Table of maximum gap near the Fermi level and defect formation energy for point defects in crystals that contain tin

For 15 point defects in crystals that contain tin we calculated the maximum gap near the Fermi level and defect formation energy with PBE in VASP 6.6.1, and the results are gathered in the table below.

| crystal | crystal structure | defect | max. gap near the Fermi level (eV) | defect formation energy (eV) |
|---|---|---|---|---|
| Si4SnC5 | R3m | C interstitial, cell of 31 atoms | 0.204 | 5.1 |
| Si8Ge3Sn | P3m1 | Li interstitial, cell of 37 atoms | 0.251 | 0.3 |
| Ge3SnSe3S | R3m | Se vacancy (site 2 of 3), cell of 31 atoms | 0.286 | 2.2 |
| HfSnS4 | Imma | S vacancy (next to 1 Hf and 2 Sn), cell of 23 atoms | 0.286 | 0.9 |
| Si3Sn | P-4m2 | Si-on-Sn antisite, +1.6% biaxial strain in the (001) plane, cell of 32 atoms | 0.396 | 0.3 |
| HfSn2Se2S4 | – | Se vacancy (next to 3 Sn), sheet, cell of 26 atoms | 0.510 | 0.8 |
| Ge3Sn3N8 | P-6 | Ge-on-Sn antisite, cell of 28 atoms | 0.576 | -0.8 |
| Sn4Se3S5 | R3m | S-on-Se antisite, cell of 24 atoms | 0.665 | 0.0 |
| HfSn3C4 | P-43m | O interstitial, cell of 33 atoms | 1.290 | -1.0 |
| SiGe2SnO8 | Pmmm | Sn-on-Ge antisite (site 2 of 2), cell of 36 atoms | 1.377 | 0.7 |
| Mg2SiSnN4 | I-4 | Sn-on-Si antisite, cell of 40 atoms | 1.939 | 3.6 |
| SnSiO4 | P-42_1m | Sn-on-Si antisite, cell of 24 atoms | 1.998 | 3.4 |
| SnO2 | I-42d | H interstitial, cell of 25 atoms | 2.063 | -0.1 |
| BaSn2PbF8 | – | F vacancy (site 4 of 4), sheet, cell of 23 atoms | 2.664 | 5.0 |
| Si3SnO8 | Immm | Sn-on-Si antisite (4-fold site), cell of 36 atoms | 3.125 | 3.9 |

No clear trend links the defect formation energy to the maximum gap near the Fermi level in the data shown here. Looking at the maximum gap near the Fermi level, the values span from 0.204 eV for the C interstitial in Si4SnC5 to 3.125 eV for the Sn-on-Si antisite in Si3SnO8.

Each defect is neutral, and its energy is computed for atoms exchanged with the pure elements.